### Bulk modulus, Young's modulus and density of crystals that contain aluminium

The table below lists the bulk modulus, Young's modulus and density of 9 crystals that contain aluminium, calculated with GFN1-xTB in tblite.

```
crystal        structure  bulk modulus (GPa)  Young's modulus (GPa)  density (g/cm³)
Al2Ga2SbAs3           Pm               60.91                   66.9            4.702
Al2InAsP2             Cm               66.38                   73.2            3.698
Al3Ga4As7             C2               61.03                   75.1            4.566
Al2Ga3InAs4P2         Pm               63.67                   75.5            4.435
Al4As3P            P-43m               68.43                   79.5            3.503
Al3As2P             C222               68.59                   82.1            3.368
AlGa6InAs4P4          P1               65.58                   83.1            4.417
AlGa2In2P5         I-4m2               71.91                   85.9            3.886
Al2AsP             F-43m               68.93                   86.2            3.095
```

As a rule, the bulk modulus and the Young's modulus go up together here, though not in every case. Al2InAsP2 and Al2Ga3InAs4P2 go against this: Al2InAsP2 has a bulk modulus of 66.38 GPa and Al2Ga3InAs4P2 one of 63.67 GPa, but the Young's modulus is 73.2 GPa for Al2InAsP2 and 75.5 GPa for Al2Ga3InAs4P2, so that of Al2InAsP2 is lower. Al4As3P and AlGa6InAs4P4 are a further exception. Al4As3P has the higher bulk modulus (68.43 GPa against 65.58 GPa), yet its Young's modulus is lower (79.5 GPa against 83.1 GPa). Looking at the Young's modulus, Al2Ga2SbAs3 is at the low end of the table with 66.9 GPa and Al2AsP at the high end with 86.2 GPa.